**Table of maximum zone-centre phonon frequency without LO shift, minimum optical phonon frequency and mean nearest-neighbour distance for crystals that contain niobium**

I ran AM05 calculations in SIESTA 5.4.2 for 10 crystals that contain niobium and collected their maximum zone-centre phonon frequency without LO shift, minimum optical phonon frequency and mean nearest-neighbour distance in the table below.

```
crystal                max. phonon at Γ, no LO shift (cm⁻¹)  min. optical phonon at Γ (cm⁻¹)  mean nearest-neighbour distance (Å)
NbAlO4 (Pnc2)                                         867.5                           142.19                               1.8912
Ba2NbAlO6 (Fm-3m)                                     758.2                           139.83                               2.1445
Ba2LaNbO6 (C2/m)                                      756.5                            62.48                               2.1777
Nb2C (CdI2 type)                                      646.0                           159.00                               2.1806
TiNbMo2N4 (Pmmm)                                      605.0                          -306.89                               2.1256
NbN (WC type)                                         543.9                           528.84                               2.2177
NbSiAs (P4/nmm)                                       435.3                           108.78                               2.5971
NbAl3 (I4/mmm)                                        374.4                           176.16                               2.7003
NbNiSi (half-Heusler)                                 315.2                           263.15                               2.4305
NbCo3 (Cu3Au type)                                    276.4                           197.23                               2.5375
```

I find the largest mean nearest-neighbour distance for NbAl3, 2.7003 Å, and the smallest mean nearest-neighbour distance for NbAlO4, 1.8912 Å. I see a tendency for the mean nearest-neighbour distance to run against the maximum zone-centre phonon frequency without LO shift: where the maximum zone-centre phonon frequency without LO shift is higher, the mean nearest-neighbour distance is mostly smaller. I find that Ba2LaNbO6 and TiNbMo2N4 break the tendency. Ba2LaNbO6 has the higher maximum zone-centre phonon frequency without LO shift (756.5 cm⁻¹ to 605.0 cm⁻¹), while its mean nearest-neighbour distance, 2.1777 Å, is larger than that of TiNbMo2N4, 2.1256 Å.

In the phonon table below, I list imaginary frequencies as negative numbers. Any negative entry means the structure is not stable in this form.